## Crystals of space group Imm2 that contain carbon and their calculated volume per atom, Young's modulus and minimum optical phonon frequency

What you see in the table are the volume per atom, Young's modulus and minimum optical phonon frequency of 8 crystals of space group Imm2 that contain carbon, calculated with PET-MAD-S 1.6 using UPET 0.3.1.

```
crystal	volume per atom (Å³)	Young's modulus (GPa)	min. optical phonon at Γ (cm⁻¹)
HfTi4CN4	10.165	388	132.9
Ti2NbCN2	10.243	369	165.0
TaNbCN	11.209	392	126.4
ZrSi4C5	11.386	297	146.9
Hf2NbCN2	11.637	335	118.0
Zr2NbCN2	11.978	350	146.3
Ge2SnC3	13.241	301	155.2
Si4SnC	18.375	146	116.2
```

- The volume per atom is largest for Si4SnC (18.375 Å³) and smallest for HfTi4CN4 (10.165 Å³).
- If you sort by volume per atom, the Young's modulus tends to drop as you go along. It is a tendency, not a strict rule.
- Not every pair fits. For Zr2NbCN2 the volume per atom is 11.978 Å³ and for ZrSi4C5 it is 11.386 Å³, so Zr2NbCN2 is ahead there. Its Young's modulus, however, is higher: 350 GPa for Zr2NbCN2, 297 GPa for ZrSi4C5.
- The volume per atom in Ti2NbCN2 10.243 Å³, Zr2NbCN2 11.978 Å³, Hf2NbCN2 11.637 Å³, where one element steps down its group, neither increases nor decreases throughout.
- For the 5 crystals that contain nitrogen, the volume per atom averages 11.046 Å³, compared with 14.334 Å³ for the remaining ones.